Listed below are 8 point defects in crystals that contain nitrogen together with their maximum atomic spin moment, maximum shift of a host atom and maximum gap near the Fermi level. These quantities were computed with r2SCAN+D3(BJ)-ATM, and the calculations were run in the unnamed plane-wave code.

```
crystal    crystal structure                                               defect  max. spin moment of an atom (μB)  max. shift of a host atom (Å)  max. gap near the Fermi level (eV)
MgGa2GeN4                I-4                         Mg vacancy, cell of 39 atoms                              0.31                          0.091                                 1.7
AlN                 wurtzite                     H interstitial, cell of 37 atoms                              0.47                          0.036                                 1.9
ScAl3N4                Pm-3m  N vacancy (next to 4 Al and 2 Sc), cell of 31 atoms                              0.08                          0.193                                 1.5
GaAlN2                    Cm                    Ga interstitial, cell of 49 atoms                              0.07                          0.913                                 1.3
MgZnSi2N4                 Pc                         Mg vacancy, cell of 31 atoms                              0.47                          0.220                                 3.4
HC2N3                 Cmc2_1                          H vacancy, cell of 47 atoms                              0.49                          0.143                                 3.6
AlGaB4N6                  Cm            N vacancy (site 6 of 6), cell of 35 atoms                              0.09                          0.403                                 1.3
Hf3N4                  I-43d                     N interstitial, cell of 29 atoms                              0.33                          0.616                                 2.2
```

The largest maximum atomic spin moment in the table belongs to the H vacancy in HC2N3, with 0.49 μB. The smallest maximum atomic spin moment is that of the Ga interstitial in GaAlN2, with 0.07 μB. As a rule, though with some deviations, the crystals whose maximum gap near the Fermi level is larger are also those whose maximum atomic spin moment is larger. The N vacancy in ScAl3N4 and the N vacancy in AlGaB4N6 do not follow the tendency. The maximum gap near the Fermi level is 1.5 eV for the N vacancy in ScAl3N4 and 1.3 eV for the N vacancy in AlGaB4N6, so larger for the N vacancy in ScAl3N4, while the maximum atomic spin moment of the N vacancy in ScAl3N4 (0.08 μB) is smaller than that of the N vacancy in AlGaB4N6 (0.09 μB).